Below are the band gap, formation energy and density for 10 crystals that contain selenium. I obtained every value from r2SCAN calculations run in GPAW 26.7.0.

```
crystal,structure,band gap (eV),formation energy (eV/atom),density (g/cm³)
CuHgSeS,P3m1,0.00,-0.19,6.761
GaInSe2,R-3m,0.00,-0.49,6.045
In2CuAgTe2Se2,C2,0.23,-0.44,5.819
GeSn3Se4,R3m,0.21,-0.34,5.724
In3CuSb2Se2,P-4m2,0.00,-0.36,5.688
Ge3Sn2Se4S,Cm,0.16,-0.25,5.377
ZnIn2Se4,P-42m,1.38,-0.76,5.316
ZrSnSe4,I-4,1.24,-0.79,4.458
Mg3SeO2,P-3m1,0.00,-2.11,3.989
Li2SeS,P6_3mc,0.82,-1.03,2.873
```

Broadly, a crystal with a higher formation energy also has a higher density in these results. The trend fails for Ge3Sn2Se4S and GaInSe2. Ge3Sn2Se4S leads in formation energy, −0.25 eV/atom to −0.49 eV/atom, and yet its density of 5.377 g/cm³ is lower than the 6.045 g/cm³ of GaInSe2.